Density, volume per atom and Fermi velocity of crystals of space group Cmmm

RPBE calculations in VASP give the density, volume per atom and Fermi velocity of the 10 crystals of space group Cmmm listed here.

<table>
<tr><th>crystal</th><th>density (g/cm³)</th><th>volume per atom (Å³)</th><th>mean Fermi velocity (×10⁵ m/s)</th></tr>
<tr><td>AlMo</td><td>6.553</td><td>15.576</td><td>6.31</td></tr>
<tr><td>NbMo</td><td>9.195</td><td>17.054</td><td>7.66</td></tr>
<tr><td>HfSi</td><td>9.500</td><td>18.055</td><td>5.08</td></tr>
<tr><td>ZrHf</td><td>9.650</td><td>23.205</td><td>3.42</td></tr>
<tr><td>AgMo</td><td>10.043</td><td>16.850</td><td>5.30</td></tr>
<tr><td>TaNb</td><td>12.268</td><td>18.534</td><td>5.29</td></tr>
<tr><td>TaAg</td><td>13.087</td><td>18.323</td><td>5.46</td></tr>
<tr><td>NbW</td><td>13.373</td><td>17.183</td><td>7.19</td></tr>
<tr><td>AgW</td><td>14.067</td><td>17.217</td><td>5.61</td></tr>
<tr><td>AgRe</td><td>14.756</td><td>16.547</td><td>5.66</td></tr>
</table>

In most cases, the crystals with the higher Fermi velocity have the smaller volume per atom. One exception is NbMo. Its Fermi velocity is higher than that of AlMo, 7.66 ×10⁵ m/s against 6.31 ×10⁵ m/s, but its volume per atom is larger, 17.054 Å³ against 15.576 Å³. At 7.66 ×10⁵ m/s, the Fermi velocity of NbMo is the highest in the table. At 3.42 ×10⁵ m/s, that of ZrHf is the lowest. For the 3 crystals that contain niobium, the mean Fermi velocity is 6.71 ×10⁵ m/s. For the rest it is 5.26 ×10⁵ m/s.